# Computed Fermi velocity and density of states near the Fermi level for crystals of two elements

The following table holds Fermi velocity and density of states near the Fermi level of 7 crystals of two elements, as computed with SCAN in GPAW. The structures come from an earlier relaxation with PBEsol, a different method from the one used here. Mean atomic mass needs no calculation. The formula fixes it.

| crystal | mean Fermi velocity (×10⁵ m/s) | DOS within 0.2 eV of the Fermi level (states/eV per atom) | mean atomic mass (u) |
|---|---|---|---|
| TiAl2 (fluorite) | 4.508 | 0.6 | 34 |
| LiZn (Fd-3m) | 10.686 | 0.3 | 36 |
| AlAs (rock salt) | 7.643 | 0.4 | 51 |
| MnZn3 (Cu3Au type) | 6.564 | 0.5 | 63 |
| Na3Hg (Fm-3m) | 7.842 | 0.4 | 67 |
| CsSi (Cmcm) | 3.374 | 0.5 | 80 |
| TaAs (zinc blende) | 3.064 | 1.1 | 128 |

The density of states near the Fermi level spans from 0.3 states/eV per atom for LiZn to 1.1 states/eV per atom for TaAs. The density of states near the Fermi level and the Fermi velocity tend to move in opposite directions: a higher density of states near the Fermi level usually comes with a lower Fermi velocity. TiAl2 and CsSi do not fit the tendency. With the higher density of states near the Fermi level (0.6 states/eV per atom against 0.5 states/eV per atom), TiAl2 still has the higher Fermi velocity (4.508 ×10⁵ m/s against 3.374 ×10⁵ m/s).